Summary of calculated density of states near the Fermi level and formation energy in crystals of space group I4/mmm

For 8 crystals of space group I4/mmm, the table gives the density of states near the Fermi level and formation energy. These are calculated values, obtained with PW91 in VASP 6.6.1. The mean atomic mass is included for reference and follows from the formula, not from any calculation.

```
crystal   DOS within 0.2 eV of the Fermi level (states/eV per atom)  formation energy (eV/atom)  mean atomic mass (u)
Ti2Nb3N5                                                      0.458                     -1.2565                  44.4
NbSi2                                                         0.324                     -0.4045                  49.7
CoNi2Si6                                                      0.174                     -0.3990                  38.3
CoNi2Ge6                                                      0.392                     -0.1687                  68.0
CoNi2Sn6                                                      0.440                     -0.1529                  98.7
WMo2                                                          0.589                     -0.0063                 125.2
Ru2W                                                          1.379                      0.2908                 128.7
Si2Sn                                                         0.485                      0.4214                  58.3
```

Of all the crystals listed, Ru2W has the highest density of states near the Fermi level (1.379 states/eV per atom) and CoNi2Si6 the lowest (0.174 states/eV per atom). As a rule, the density of states near the Fermi level is higher where the mean atomic mass is higher, with some exceptions. The trend does not hold for CoNi2Ge6 and Ti2Nb3N5. With 68.0 u against 44.4 u, CoNi2Ge6 has the higher mean atomic mass, and still its density of states near the Fermi level, at 0.392 states/eV per atom, is lower than that of Ti2Nb3N5, at 0.458 states/eV per atom. Along CoNi2Si6 0.174 states/eV per atom, CoNi2Ge6 0.392 states/eV per atom, CoNi2Sn6 0.440 states/eV per atom, where one element moves down its group and the rest stays the same, the density of states near the Fermi level goes up at every step. Averaged over the 3 crystals that contain silicon, the density of states near the Fermi level is 0.328 states/eV per atom. For the rest of the table it is 0.652 states/eV per atom.